### A table of defect formation energy and maximum shift of a host atom for hafnium interstitials

We calculated the defect formation energy and maximum shift of a host atom of 10 hafnium interstitials with SevenNet-l3i5 in SevenNet 0.13.0 and list the results below.

```
crystal	crystal structure	defect	defect formation energy (eV)	max. shift of a host atom (Å)
SrHfSb2Te2	Pmm2	Hf interstitial, −0.75% biaxial strain in the (100) plane, cell of 25 atoms	0.1	0.64
HfTiO4	Pmc2_1	Hf interstitial, cell of 25 atoms	0.7	0.99
ZrHf2TiO8	Pm	Hf interstitial, cell of 25 atoms	1.7	1.70
Hf3Ni2Si3	Cmcm	Hf interstitial, cell of 49 atoms	3.1	2.59
BaHfSO2	P4mm	Hf interstitial, cell of 31 atoms	3.5	0.42
Hf3GaC	Cmcm	Hf interstitial, cell of 31 atoms	4.2	0.86
ZrHfO4	Pc	Hf interstitial, cell of 25 atoms	4.5	0.43
ZrHf3O8	P-42m	Hf interstitial, cell of 25 atoms	4.5	2.54
HfSi	Pnma	Hf interstitial, cell of 33 atoms	6.0	2.46
HfO2	P2_1/c	Hf interstitial, cell of 25 atoms	16.5	0.36
```

No consistent trend links the maximum shift of a host atom to the defect formation energy here. The Hf interstitial in Hf3Ni2Si3 has the largest maximum shift of a host atom in the table, at 2.59 Å, and the Hf interstitial in HfO2 the smallest, at 0.36 Å.

Energies are for neutral defects, with the pure elements as the source and sink of exchanged atoms.